The following table contains the effective electron mass, band gap and formation energy of 10 crystals that contain molybdenum. None of the values are measured. They were obtained from calculations with r2SCAN in VASP 6.6.1.

```
crystal            electron mass (mₑ)  band gap (eV)  formation energy (eV/atom)
SrMoSnO6 (P312)                  0.85            2.4                       −2.35
NbVMoO8 (Cm)                     1.21            1.3                       −2.46
MoTe3O12 (P4/mmm)                0.38            0.7                       −1.16
CdMoSiO6 (P312)                  1.22            2.1                       −2.17
MgMoO4 (I4_1/a)                  1.36            2.7                       −2.47
CaMgMo2N6 (Cm)                   0.83            0.5                       −0.67
Ca2ZnMoO6 (I4/m)                 2.08            2.5                       −2.59
Zn3MoN4 (P2_1)                   1.11            0.6                       −0.24
WMoPb2O8 (I-4)                   1.32            3.2                       −2.05
CaMoO4 (I4_1/amd)                1.21            4.2                       −2.75
```

In this set, Ca2ZnMoO6 stands at the top in effective electron mass, with 2.08 mₑ, and MoTe3O12 at the bottom, with 0.38 mₑ. As a rule, though not without exceptions, the crystals whose band gap is larger are also those whose effective electron mass is larger. Not every pair follows this rule. With 4.2 eV against 2.5 eV, CaMoO4 has a larger band gap than Ca2ZnMoO6, but its effective electron mass is smaller: 1.21 mₑ compared with 2.08 mₑ.